### Comparing elastic constant C44, mean nearest-neighbour distance and elastic constant C12 in crystals of space group Fd-3m

What the table holds is the elastic constant C44, mean nearest-neighbour distance and elastic constant C12 of 8 crystals of space group Fd-3m, and every value comes from a PET-OMat-S calculation run in UPET 0.3.1.

```
crystal,C44 (GPa),mean nearest-neighbour distance (Å),C12 (GPa)
Ru3O4,1.20,2.04,233.07
KTlO2,18.72,2.59,42.92
KOs2S6,27.99,2.48,36.23
RbOs2S6,30.35,2.48,38.35
Al2Si2O7,37.11,1.82,96.32
RbAlO2,73.16,2.16,76.90
Mn2Re2O7,79.44,2.02,118.96
Zr3N4,99.54,2.14,156.05
```

If we look down the mean nearest-neighbour distance column, KTlO2 has the largest mean nearest-neighbour distance, 2.59 Å, while Al2Si2O7 has the smallest mean nearest-neighbour distance, 1.82 Å. Broadly, crystals with a higher elastic constant C12 have a smaller mean nearest-neighbour distance, though not every pair follows this. One exception is Ru3O4 against Al2Si2O7: Ru3O4 has the higher elastic constant C12 (233.07 GPa against 96.32 GPa), yet its mean nearest-neighbour distance is larger, 2.04 Å against 1.82 Å.